Here we turn to 16 crystals that contain oxygen. Their density and band gap, as listed in the table, come from calculations with optB88-vdW performed in SIESTA. The column for mean atomic mass stands apart from the others, being derived from the formula rather than calculated.

```
crystal              structure  density (g/cm³)  band gap (eV)  mean atomic mass (u)
InCu3O2                   Pmma              5.8           0.00                    56
Y2ZrPbO6                   R32              6.2           1.97                    57
MgZnO2                   P-6m2              4.4           1.33                    30
BaAl2B2O7                  R32              3.0           4.58                    27
BaSn2PbO6                 Amm2              7.7           0.24                    68
LaYO3                     P3m1              6.0           3.99                    55
Bi2SeO2                 I4/mmm              8.9           0.33                   106
SrTaO3        cubic perovskite              7.9           0.00                    63
GePbCO                    P3m1              7.5           0.00                    77
HfSnO4                    C2/m              6.9           2.79                    60
Sr5CaGeSnO2               Amm2              4.6           0.00                    70
ZnO                   P4_2/mmc              5.5           0.00                    41
InAgO                     Pma2              6.7           0.00                    80
GeO                     Cmc2_1              4.8           1.83                    44
Ta2Sn2Pb4O13              Imm2              8.7           1.43                    78
Ta2SeO3                   P3m1              9.3           0.00                    81
```

- A higher density generally goes along with a higher mean atomic mass in this table.
- The tendency is not without exceptions. Thus Y2ZrPbO6 has a higher density than Sr5CaGeSnO2 (6.2 g/cm³ against 4.6 g/cm³), yet its mean atomic mass is lower: 57 u compared with 70 u.
- Heavier atoms would by themselves make Sr5CaGeSnO2 denser than Y2ZrPbO6. The volume per atom, however, is 25.6 Å³ for Sr5CaGeSnO2 and only 15.2 Å³ for Y2ZrPbO6, and because density is mass over volume per atom, the larger volume gives Sr5CaGeSnO2 the lower density.
- Of the crystals listed, 3 contain tantalum. Their mean density is 8.6 g/cm³, against 6.0 g/cm³ for the remainder.
- The density ranges from 3.0 g/cm³ for BaAl2B2O7 to 9.3 g/cm³ for Ta2SeO3.